Point defects in crystals that contain gallium: calculated outward shift of the neighbours, gap between filled and empty levels and defect formation energy

Calculated outward shift of the neighbours, gap between filled and empty levels and defect formation energy of 7 point defects in crystals that contain gallium are collected in the table. All values were obtained with r2SCAN in the unnamed plane-wave code.

| crystal | crystal structure | defect | mean outward shift of neighbours (Å) | gap between filled and empty levels (eV) | defect formation energy (eV) |
|---|---|---|---|---|---|
| Ga4In3Sb6As | Cm | Ga-on-In antisite (site 3 of 3), cell of 28 atoms | -0.13 | 0.00 | 0.0 |
| InGaZnO4 | R3m | O vacancy (next to 1 Ga and 3 Zn), cell of 27 atoms | -0.11 | 1.07 | 4.7 |
| Ga4BSb2As3 | R3m | B-on-Ga antisite (site 1 of 4), cell of 40 atoms | -0.24 | 0.00 | 2.0 |
| AlGa2In3N6 | Cm | Ga-on-In antisite (site 1 of 3), cell of 36 atoms | -0.16 | 1.14 | -1.3 |
| Ga4Sb2AsP | Pm | P-on-Ga antisite (site 1 of 4), cell of 32 atoms | 0.04 | 0.00 | 2.3 |
| Sc3GaN4 | P4/mmm | Ga vacancy, cell of 31 atoms | 0.18 | 0.00 | 5.0 |
| GaP | zinc blende | P vacancy, cell of 31 atoms | -0.15 | 0.00 | 4.1 |

Values of the defect formation energy lie between -1.3 eV, for the Ga-on-In antisite in AlGa2In3N6, and 5.0 eV, for the Ga vacancy in Sc3GaN4. Where the defect formation energy is higher, the outward shift of the neighbours is usually larger too. Compared with the P-on-Ga antisite in Ga4Sb2AsP, the O vacancy in InGaZnO4 has a higher defect formation energy (4.7 eV against 2.3 eV) but a smaller outward shift of the neighbours (-0.11 Å against 0.04 Å), contrary to the trend. The 3 crystals that contain indium have a mean defect formation energy of 1.1 eV, compared with 3.3 eV for the others.

All defects are treated as neutral, with energies given for atoms exchanged with the pure elements.